Crystals that contain cobalt: volume per atom and maximum atomic spin moment

Using VASP at the PBE+U level, we obtain the volume per atom and maximum atomic spin moment for 8 crystals that contain cobalt. The table below summarizes them.

```
crystal    structure  volume per atom (Å³)  max. spin moment of an atom (μB)
Li5CoO4         Aea2                   9.7                              2.98
Ti2ZnCoO6         P1                  10.6                              2.72
CoAgSnO4        Imma                  12.2                              0.00
Ba3V2CoO9      P-3m1                  12.9                              2.71
MgV2CoO7          C2                  14.0                              2.67
K2MnCoF8      P2_1/c                  14.6                              3.79
MnTl3CoO8     P2_1/m                  16.8                              0.04
Cs2FeCoF6      P-3m1                  19.2                              3.80
```

For the volume per atom, Cs2FeCoF6 marks the upper end of the table at 19.2 Å³, and Li5CoO4 marks the lower end at 9.7 Å³. Knowing the maximum atomic spin moment of a crystal in this table tells little about its volume per atom. For K2MnCoF8 the maximum atomic spin moment is 3.79 μB, for Cs2FeCoF6 it is 3.80 μB, almost the same. The volume per atom, in contrast, differs clearly: 14.6 Å³ and 19.2 Å³.